Below are the mean nearest-neighbour distance, density of states near the Fermi level and work function of 11 films that contain titanium. All values come from r2SCAN calculations run in VASP.

```
crystal         crystal structure    film  mean nearest-neighbour distance (Å)  DOS within 0.2 eV of the Fermi level (states/eV per atom)  work function (eV)
TiNi3(0001)              P6_3/mmc   6.2 Å                               2.4779                                                      1.209               5.011
TiW3(100)                    C2/m   8.9 Å                               2.6789                                                      0.911               4.838
TiPtSi2(100)               Pmn2_1   4.0 Å                               2.4481                                                      0.507               4.650
TiRu(110)               CsCl type   8.6 Å                               2.5932                                                      0.650               4.621
TiWSi2(100)                Pmn2_1   4.0 Å                               2.5054                                                      0.809               4.568
TiTaAl2C4(010)               C2/m   4.6 Å                               2.1080                                                      0.474               4.552
ZrTiSi3Ge(100)                 C2   8.7 Å                               2.5141                                                      0.447               4.065
TiTaCN(11-20)                 R3m   4.6 Å                               2.0907                                                      0.455               3.826
Ti3CN2(100)                  C2/m  13.5 Å                               2.0640                                                      0.341               3.518
Ti5VN6(100)                  C2/m  18.8 Å                               2.0614                                                      0.452               2.863
HfTiN2(010)                  Pmmn   4.4 Å                               2.1279                                                      0.432               2.691
```

Crystals with a larger work function tend to have a higher density of states near the Fermi level as well, though not in every case. The trend does not hold for TiPtSi2(100) and TiWSi2(100). The work function is 4.650 eV for TiPtSi2(100) and 4.568 eV for TiWSi2(100), while the density of states near the Fermi level is 0.507 states/eV per atom for TiPtSi2(100), which is lower than the 0.809 states/eV per atom of TiWSi2(100).